VASP 6.6.1 calculations at the PBEsol level provide the entropy at 298 K and mean nearest-neighbour distance listed here for 6 crystals of space group P6_3/mmc.

| crystal | entropy at 298 K (J/(K·mol of atoms)) | mean nearest-neighbour distance (Å) |
|---|---|---|
| TiAlAg | 32.11 | 2.655 |
| Pt | 42.06 | 2.751 |
| SrAgP | 37.59 | 2.759 |
| Nb2BAs | 21.96 | 2.367 |
| InAuO2 | 27.17 | 2.072 |
| Sn | 44.25 | 2.826 |

The table shows a tendency for a higher entropy at 298 K to go along with a larger mean nearest-neighbour distance. Pt and SrAgP go against this tendency. The entropy at 298 K of Pt is higher (42.06 J/(K·mol of atoms) against 37.59 J/(K·mol of atoms)), but its mean nearest-neighbour distance is smaller (2.751 Å against 2.759 Å). With 2.826 Å, Sn has the largest mean nearest-neighbour distance listed, while InAuO2 has the smallest at 2.072 Å.